Calculated values: interlayer binding energy and minimum direct gap of sheets that contain sulfur

All values below are calculated results, not measurements: interlayer binding energy and minimum direct gap of 9 sheets that contain sulfur, obtained with r2SCAN+D3(BJ) using GPAW.

```
crystal                       form  binding energy of the two layers (J/m²)  minimum direct gap (eV)
SnSeS       turned 180°, Se over S                                     0.16                      1.4
Bi2Te2S       parallel, Te over Te                                     0.18                      1.2
HfSeS       turned 180°, Se over S                                     0.21                      1.9
Al2SeS        parallel, Se over Al                                     0.24                      2.9
In2SeS   parallel, S over a hollow                                     0.25                      1.7
GaInSeS       parallel, Se over In                                     0.25                      1.7
GaInS2      turned 180°, S over In                                     0.25                      1.9
GaS         turned 180°, S over Ga                                     0.26                      2.8
Bi2S3       turned 180°, S over Bi                                     0.29                      1.1
```

Knowing the minimum direct gap of a crystal here tells you little about its interlayer binding energy. The minimum direct gap of Al2SeS is the largest in the set (2.9 eV), and that of Bi2S3 is the smallest (1.1 eV).